Work function and density of states near the Fermi level of films that contain gold

The table below lists the work function and density of states near the Fermi level of 9 films that contain gold. All values were calculated with PBE+D3(BJ) in GPAW. A separate method, PBEsol, was used to relax the crystal structures before these calculations were made.

```
crystal          crystal structure                     film  work function (eV)  DOS within 0.2 eV of the Fermi level (states/eV per atom)
In2Au(111)            antifluorite                    7.5 Å                 3.9                                                       0.43
Cu3AuSn4(10-10)              P-3m1                    3.6 Å                 4.2                                                       0.43
Sr4AuHgC2(001)                   –  10 Å, Hg at the surface                 2.8                                                       1.08
Sr2AuC(001)                      –  10 Å, Au at the surface                 2.9                                                       0.98
InAu3(100)                    Pmmn                    7.1 Å                 4.6                                                       0.39
InAuSn(0001)                  R-3m                   22.9 Å                 4.1                                                       0.39
Cu2Au(001)                       –  11 Å, Au at the surface                 5.0                                                       0.30
Cu2AuSn(001)                  Cmcm                    8.8 Å                 4.4                                                       0.29
AgAu2(010)                    Immm                   10.2 Å                 4.7                                                       0.25
```

The density of states near the Fermi level and the work function tend to move in opposite directions, so a higher density of states near the Fermi level usually comes with a smaller work function. Cu3AuSn4(10-10) departs from this tendency: its density of states near the Fermi level is higher than that of InAuSn(0001) (0.43 states/eV per atom against 0.39 states/eV per atom), yet its work function is larger (4.2 eV against 4.1 eV). Sr4AuHgC2(001) has the highest density of states near the Fermi level in the table (1.08 states/eV per atom), while the lowest density of states near the Fermi level belongs to AgAu2(010) (0.25 states/eV per atom).